Here we collect calculated values of the mean nearest-neighbour distance and density of states near the Fermi level for 10 films with (10-10) faces. Every value comes from PBE calculations run in Quantum ESPRESSO.

```
crystal           crystal structure                     film  mean nearest-neighbour distance (Å)  DOS within 0.2 eV of the Fermi level (states/eV per atom)
ZrAlN2(10-10)                 P-3m1                    7.8 Å                               2.0682                                                      0.282
TiFeS2(10-10)                 P-3m1                    8.7 Å                               2.3458                                                      0.833
ZnCo(10-10)                  P6/mmm                    7.1 Å                               2.4483                                                      0.933
CoCu(10-10)                   P-3m1                    4.4 Å                               2.4517                                                      0.904
Pd6SiGe2(10-10)               P-62m                   11.6 Å                               2.4990                                                      0.314
Zn3Ga2(10-10)                     –  12 Å, Ga at the surface                               2.6558                                                      0.357
TaW2(10-10)                   P-3m1                   11.8 Å                               2.6671                                                      0.682
CrSb(10-10)               NiAs type                   10.4 Å                               2.7290                                                      0.448
YAlPd(10-10)                  P-62m                   18.6 Å                               2.7580                                                      0.756
Na3In2Hg4(10-10)                  –  14 Å, In at the surface                               3.0981                                                      0.474
```

The mean nearest-neighbour distance ranges from 2.0682 Å for ZrAlN2(10-10) up to 3.0981 Å for Na3In2Hg4(10-10). In this table there is no clear relation between the mean nearest-neighbour distance and the density of states near the Fermi level.